Calculated volumes per atom of crystals of space group P6_3/mmc

This report covers 13 crystals of space group P6_3/mmc. Their volumes per atom were obtained from LDA calculations carried out in VASP and are given in the following table. The column for mean atomic mass requires no calculation, since it is determined by the formula. The densities here should be read with the fact in mind that LDA usually gives slightly smaller volumes than measured, and therefore slightly high densities.

| crystal | volume per atom (Å³) | mean atomic mass (u) |
|---|---|---|
| Te | 29.48 | 128 |
| In | 24.62 | 115 |
| Mo | 15.34 | 96 |
| Nb | 17.63 | 93 |
| Na2Pt | 19.24 | 80 |
| BaO | 24.01 | 77 |
| ZrP | 17.83 | 61 |
| CaGa2 | 19.67 | 60 |
| SrO | 19.32 | 52 |
| K | 64.64 | 39 |
| MgS | 20.21 | 28 |
| CaO | 15.59 | 28 |
| Na | 33.31 | 23 |

The data do not show any evident connection between the mean atomic mass and the volume per atom. In the series CaO 15.59 Å³, SrO 19.32 Å³, BaO 24.01 Å³, only one element changes, moving down a single group of the periodic table, and the volume per atom rises at each step. The largest volume per atom in the table belongs to K (64.64 Å³), the smallest to Mo (15.34 Å³).